# Computed defect formation energy and density of states near the Fermi level for point defects in crystals that contain iridium

The table below lists the defect formation energy and density of states near the Fermi level of 20 point defects in crystals that contain iridium, as calculated with r2SCAN in the unnamed plane-wave code.

| crystal | crystal structure | defect | defect formation energy (eV) | DOS within 0.4 eV of the Fermi level (states/eV per atom) |
|---|---|---|---|---|
| TiIr2WO8 | Immm | Ir vacancy, cell of 23 atoms | 1.2 | 0.3 |
| VIr3 | I4/mmm | Ir-on-V antisite, cell of 32 atoms | 0.0 | 0.8 |
| YIr2Si2 | I4/mmm | N interstitial, cell of 26 atoms | -0.4 | 0.3 |
| La8Pt5Ir | I-4 | Pt-on-La antisite (next to 3 Pt), cell of 28 atoms | 0.9 | 0.7 |
| ThIr2Si2 | P4/nmm | B interstitial, cell of 31 atoms | 1.7 | 0.4 |
| Pd2PtIrSi4 | Pm | O interstitial, cell of 33 atoms | -1.1 | 0.2 |
| IrO2 | I4_1/amd | H interstitial, cell of 31 atoms | -0.3 | 0.5 |
| Ir4SiGe3 | R3 | Ge-on-Si antisite, cell of 32 atoms | 0.8 | 0.2 |
| ThGaIr | P-62m | Th vacancy, cell of 26 atoms | 4.4 | 0.6 |
| IrBiO4 | C2/c | Ir-on-Bi antisite, cell of 36 atoms | 3.0 | 0.5 |
| Al2CuIr | Cmme | Cu-on-Ir antisite, cell of 32 atoms | 3.1 | 0.2 |
| Ti4Ni3IrSi4 | Pm | Ti vacancy (next to 2 Ir, 4 Ni and 5 Si), cell of 23 atoms | 3.8 | 0.7 |
| Ti2Al2Cu2PtIr | P-4m2 | Pt vacancy, cell of 31 atoms | 3.5 | 0.6 |
| Ir | fcc | N interstitial, cell of 28 atoms | 3.5 | 0.9 |
| TiIrO4 | Cmmm | O vacancy (next to 1 Ir and 2 Ti), cell of 23 atoms | 3.8 | 0.4 |
| IrWO5 | Amm2 | O vacancy (next to 2 W), cell of 27 atoms | 5.0 | 0.3 |
| In2Ir | antifluorite | In interstitial, cell of 25 atoms | 1.4 | 0.4 |
| LaIrSi3 | I4mm | Ir vacancy, cell of 44 atoms | 4.0 | 0.3 |
| Al6Cu5Ir | Pmmm | Cu vacancy (next to 8 Al and 6 Cu), cell of 23 atoms | 0.4 | 0.2 |
| Ti5Ir6Mo | Pm | Ir vacancy (site 4 of 6), cell of 23 atoms | 2.3 | 0.6 |

Of the crystals in the table, the O vacancy in IrWO5 has the highest defect formation energy, at 5.0 eV, and the O interstitial in Pd2PtIrSi4 the lowest, at -1.1 eV. For these crystals, density of states near the Fermi level and defect formation energy appear to vary independently of each other. Each defect is taken to be neutral, and its energy refers to exchange of atoms with the pure elements.